### Computed electron affinity and band gap for films that contain oxygen

All electron affinity and band gap values for the 13 films that contain oxygen below were calculated in SIESTA at the LDA level. The crystal structures used here had been relaxed beforehand with PBEsol.

```
crystal,crystal structure,film,electron affinity (eV),band gap (eV)
SrHfO3(100),Pnma,5.8 Å,1.5,3.449
Sr2ZrHfO6(100),I4/m,11.5 Å,2.2,3.776
YScO3(100),C2/m,11.6 Å,2.5,3.626
LiTaO3(11-20),R3c,5.1 Å,2.8,3.782
Al2O3(11-20),R3m,4.5 Å,4.0,2.805
SiGeO4(110),C222_1,5.0 Å,4.4,4.300
Sr2ScVO6(100),I4/m,8.3 Å,4.5,1.578
HfTiO4(110),I4_1/amd,4.8 Å,4.6,3.119
Li3SbO4(100),I4/mmm,6.2 Å,4.6,1.376
ZnCdO2(11-20),P3m1,5.1 Å,4.7,1.238
AlGaHgO4(11-20),R3m,6.3 Å,5.1,1.589
GeO2(101),rutile,9.7 Å,6.2,1.307
WO3(100),P4/ncc,7.9 Å,6.9,1.760
```

The band gap ranges from 1.238 eV for ZnCdO2(11-20) up to 4.300 eV for SiGeO4(110). In general, a larger band gap goes along with a smaller electron affinity in this set.

This is not without exceptions. SiGeO4(110), whose band gap of 4.300 eV is larger than that of SrHfO3(100) (3.449 eV), has an electron affinity of 4.4 eV, which is larger than the 1.5 eV of SrHfO3(100). The 3 crystals that contain hafnium have a mean band gap of 3.448 eV, while the remaining ones average 2.336 eV.